### Notes on volume per atom and density of crystals that contain aluminium

I used the unnamed code with HSE06 to calculate the volume per atom and density of the 8 crystals that contain aluminium in this table.

```
crystal            volume per atom (Å³)  density (g/cm³)
Al2CoPd6 (Cm)                     14.49              9.6
Al4RuOs (P2_1/c)                  13.81              8.0
AlAg (P-6m2)                      17.00              6.6
AlAuSe2 (I-42d)                   24.28              6.5
Al4Ni3Ag (Im-3m)                  12.86              6.3
AlIn5As3N3 (P3m1)                 20.47              5.9
Ti6AlNi (Pm-3)                    15.67              4.9
Al5Pd (I4/mcm)                    16.84              4.0
```

- Of all entries, Al2CoPd6 comes out with the highest density (9.6 g/cm³). The lowest density is that of Al5Pd, at 4.0 g/cm³.
- I see no clear relation between volume per atom and density in this table.
- Density is the mean atomic mass divided by the volume per atom. With mass in u and volume in Å³, I multiply by 1.6605 to get g/cm³.
- The volume per atom is almost equal for AlAg and Al5Pd, 17.00 Å³ against 16.84 Å³, yet the density differs clearly, 6.6 g/cm³ against 4.0 g/cm³.